Hydrogen interstitials in crystals that contain silicon: calculated maximum shift of a host atom and defect formation energy

For 10 hydrogen interstitials in crystals that contain silicon, the maximum shift of a host atom and defect formation energy were calculated with PBEsol using the unnamed plane-wave code, and the results are collected in the table below.

| crystal | crystal structure | defect | max. shift of a host atom (Å) | defect formation energy (eV) |
|---|---|---|---|---|
| Si2N2O | Cmc2_1 | H interstitial, cell of 41 atoms | 0.067 | 2.43 |
| SiGe9 | R3m | H interstitial, cell of 41 atoms | 0.470 | 1.30 |
| Si3Sn9O16 | C222 | H interstitial, cell of 29 atoms | 0.069 | 1.14 |
| W4Si5Ge3 | Cm | H interstitial, cell of 37 atoms | 0.195 | 1.14 |
| HfSiC2 | P6_3mc | H interstitial, +0.8% biaxial strain in the (0001) plane, cell of 33 atoms | 0.837 | 0.74 |
| ThCr2Si2 | I4/mmm | H interstitial, cell of 26 atoms | 0.194 | 0.07 |
| Zr2SiC | Pmc2_1 | H interstitial, cell of 33 atoms | 0.103 | 0.05 |
| Si2GeSnC2 | I-4m2 | H interstitial, cell of 31 atoms | 0.676 | 0.02 |
| BaSi2 | CdI2 type | H interstitial, cell of 28 atoms | 0.138 | -0.15 |
| Ti6AlSiC4 | P-6m2 | H interstitial, cell of 49 atoms | 0.154 | -0.36 |

There is no obvious connection between the maximum shift of a host atom and the defect formation energy of these crystals. The mean defect formation energy is 0.11 eV among the 4 crystals that contain carbon and 0.99 eV among the rest. Each defect is neutral, and its energy assumes that atoms are exchanged with the pure elements.